# Minimum direct gap and mean nearest-neighbour distance of crystals of space group R3m

Calculated values only: minimum direct gap and mean nearest-neighbour distance of 13 crystals of space group R3m, obtained with VASP at the PBEsol level.

| crystal | minimum direct gap (eV) | mean nearest-neighbour distance (Å) |
|---|---|---|
| KPCO | 3.550 | 1.7280 |
| TlNO3 | 2.982 | 1.5947 |
| ZrHfSn2O6 | 2.637 | 2.0617 |
| Sc2Al2InN5 | 1.629 | 2.1472 |
| Zn3SeS2 | 1.543 | 2.3381 |
| CaSn2PbO6 | 1.308 | 2.1010 |
| Rb4ZnAsP | 0.845 | 2.9294 |
| CaHfO2 | 0.669 | 2.0891 |
| AlGa6As7 | 0.541 | 2.4516 |
| InAlSb2 | 0.401 | 2.7066 |
| Ge4PbTe2Se3 | 0.309 | 2.8054 |
| Ge4SnTe2Se3 | 0.298 | 2.7809 |
| In5AsP4 | 0.239 | 2.5534 |

The minimum direct gap ranges from 0.239 eV for In5AsP4 to 3.550 eV for KPCO. Sorting by minimum direct gap puts the crystals roughly, but not strictly, in order of falling mean nearest-neighbour distance. Rb4ZnAsP and In5AsP4 go against this: Rb4ZnAsP has the larger minimum direct gap (0.845 eV against 0.239 eV), yet its mean nearest-neighbour distance is larger, 2.9294 Å against 2.5534 Å. Mean minimum direct gap: 2.229 eV for the 5 crystals that contain oxygen, 0.726 eV for all others.